**Calculated elastic constant C11, Poisson's ratio and minimum optical phonon frequency of crystals of two elements**

Below are 11 crystals of two elements. For each one, LAMMPS 22 Jul 2025 calculations at the rigid-ion Morse level give the elastic constant C11, Poisson's ratio and minimum optical phonon frequency shown.

<table>
<tr><th>crystal</th><th>structure</th><th>C11 (GPa)</th><th>Poisson's ratio</th><th>min. optical phonon at Γ (cm⁻¹)</th></tr>
<tr><td>GeO2</td><td>rutile</td><td>435</td><td>0.2558</td><td>217.83</td></tr>
<tr><td>SnO2</td><td>Pa-3</td><td>418</td><td>0.2634</td><td>129.31</td></tr>
<tr><td>SnO2</td><td>rutile</td><td>302</td><td>0.2690</td><td>171.45</td></tr>
<tr><td>ZrO2</td><td>fluorite</td><td>673</td><td>0.2734</td><td>435.83</td></tr>
<tr><td>Sc2O3</td><td>R-3c</td><td>340</td><td>0.2940</td><td>257.92</td></tr>
<tr><td>ZrO2</td><td>rutile</td><td>335</td><td>0.3091</td><td>145.76</td></tr>
<tr><td>ZrO2</td><td>P4_2/mnm</td><td>336</td><td>0.3092</td><td>145.42</td></tr>
<tr><td>SnO2</td><td>fluorite</td><td>616</td><td>0.3129</td><td>269.92</td></tr>
<tr><td>GeO2</td><td>Pa-3</td><td>462</td><td>0.3195</td><td>175.90</td></tr>
<tr><td>SiO2</td><td>R32</td><td>67</td><td>0.3384</td><td>80.95</td></tr>
<tr><td>ZrO2</td><td>I4_1/amd</td><td>533</td><td>0.3460</td><td>193.87</td></tr>
</table>

The elastic constant C11 ranges from 67 GPa for SiO2 up to 673 GPa for ZrO2 (fluorite). You can see a tendency for the minimum optical phonon frequency to be higher where the elastic constant C11 is higher.

SnO2 (Pa-3) does not fit this tendency: its elastic constant C11 is higher than that of SnO2 (rutile) (418 GPa against 302 GPa), yet its minimum optical phonon frequency is lower, 129.31 cm⁻¹ against 171.45 cm⁻¹. GeO2 (Pa-3) likewise departs from the pattern when you set it beside Sc2O3. Its elastic constant C11 is higher (462 GPa versus 340 GPa), but its minimum optical phonon frequency is lower, with 175.90 cm⁻¹ against 257.92 cm⁻¹.